Computed defect formation energy and outward shift of the neighbours: point defects in crystals that contain tantalum

The table lists the defect formation energy and outward shift of the neighbours of 9 point defects in crystals that contain tantalum, as calculated with MACE-MPA-0 in MACE 0.3.16.

```
crystal      crystal structure                                               defect  defect formation energy (eV)  mean outward shift of neighbours (Å)
Ta2W                    P4/mmm    W-on-Ta antisite (next to 8 Ta), cell of 24 atoms                         -0.28                                 -0.02
TaNbN2                    Pmm2                  Ta-on-Nb antisite, cell of 32 atoms                         -0.05                                 -0.02
TiTaAl3Co3               P-4m2                  Al-on-Ti antisite, cell of 32 atoms                          0.15                                 -0.01
TaVC2                   P4/mmm                   V-on-Ta antisite, cell of 32 atoms                          0.75                                 -0.04
TaW2Si6                   C2/m  Si vacancy (next to 5 Si and 5 W), cell of 26 atoms                          1.92                                 -0.03
Ti3Ta3Al2C4              P-3m1            C vacancy (site 1 of 2), cell of 47 atoms                          2.28                                  0.03
K2TaNbO6                P4/mmm                          K vacancy, cell of 39 atoms                          3.33                                  0.02
LiTaO3                     R3c                         Li vacancy, cell of 39 atoms                          3.50                                  0.09
Ti7TaC4                    R3m           Ti vacancy (site 3 of 3), cell of 23 atoms                          4.14                                  0.04
```

When the crystals are compared by outward shift of the neighbours, those with the larger values are mostly found to have a higher defect formation energy too. The W-on-Ta antisite in Ta2W and the V-on-Ta antisite in TaVC2 go against this. Although the outward shift of the neighbours of the W-on-Ta antisite in Ta2W (-0.02 Å) is larger than that of the V-on-Ta antisite in TaVC2 (-0.04 Å), a lower defect formation energy is obtained for the W-on-Ta antisite in Ta2W: -0.28 eV against 0.75 eV. A further exception is seen for the Al-on-Ti antisite in TiTaAl3Co3 and the Si vacancy in TaW2Si6, where the Al-on-Ti antisite in TiTaAl3Co3 has the larger outward shift of the neighbours (-0.01 Å vs. -0.03 Å) while its defect formation energy, 0.15 eV, is lower than that of the Si vacancy in TaW2Si6, 1.92 eV. The largest outward shift of the neighbours in the table is found for the Li vacancy in LiTaO3 (0.09 Å), the smallest for the V-on-Ta antisite in TaVC2 (-0.04 Å). Only neutral defects are considered, and atoms are taken to be exchanged with the pure elements in the energies given.